This file holds densities of states near the Fermi level for 7 crystals of four elements. The values come from HSE06 calculations run in VASP. Structure relaxation was done with r2SCAN+rVV10 prior to the calculations listed here. Mean atomic mass comes from the chemical formula, not from the calculations.

```
crystal            DOS within 0.2 eV of the Fermi level (states/eV per atom)  mean atomic mass (u)
BSbAsP (R3m)                                                            0.19                 59.62
AlSbAsP (R3m)                                                           0.25                 63.66
TiMoTe2S2 (P-6m2)                                                       0.30                 77.19
ZrMoTe2S2 (P-6m2)                                                       0.44                 84.42
InSbAsP (R3m)                                                           0.06                 85.62
TaSn2Se4S2 (P3m1)                                                       0.19                 88.71
HfMoTe2S2 (P-6m2)                                                       0.43                 98.96
```

Knowing the density of states near the Fermi level of a crystal here does not help predict its mean atomic mass. ZrMoTe2S2 has the highest density of states near the Fermi level in the table, 0.44 states/eV per atom. InSbAsP has the lowest density of states near the Fermi level, 0.06 states/eV per atom.